For 11 films with (100) faces, the mean nearest-neighbour distance, work function and surface energy were calculated with PBEsol using the unnamed code, and the results are collected in the table below.

```
crystal        crystal structure    film  mean nearest-neighbour distance (Å)  work function (eV)  surface energy (J/m²)
In(100)                   I4/mmm  16.8 Å                                3.227                3.91                    0.5
Ca4As2O(100)              I4/mmm  11.2 Å                                2.536                2.95                    1.0
CaPdBN(100)               P4/nmm   9.3 Å                                1.821                3.15                    1.4
ReGe2(100)                  C2/m   8.0 Å                                2.519                4.74                    1.8
NbAl5Ni2(100)             I4/mmm   9.8 Å                                2.470                4.51                    1.9
HfCo4Ge6(100)              I-42m   9.2 Å                                2.326                4.56                    1.9
YNi2Si2(100)              I4/mmm   5.9 Å                                2.366                4.25                    2.0
TaAl3(100)                I4/mmm  11.5 Å                                2.693                4.41                    2.2
NiSi(100)                   Pnma  12.7 Å                                2.262                4.87                    2.4
Al2Ru(100)                  Fddd  10.6 Å                                2.495                4.60                    2.6
CoNiB2(100)               Pmn2_1   7.4 Å                                1.919                5.36                    3.2
```

On the whole, the surface energy tends to rise with the work function. For ReGe2(100) and TaAl3(100) the pattern is reversed: ReGe2(100) has the larger work function (4.74 eV vs 4.41 eV) but the lower surface energy (1.8 J/m² vs 2.2 J/m²). Averaged over the 4 crystals that contain nickel, the surface energy is 2.4 J/m². The remaining crystals average 1.6 J/m².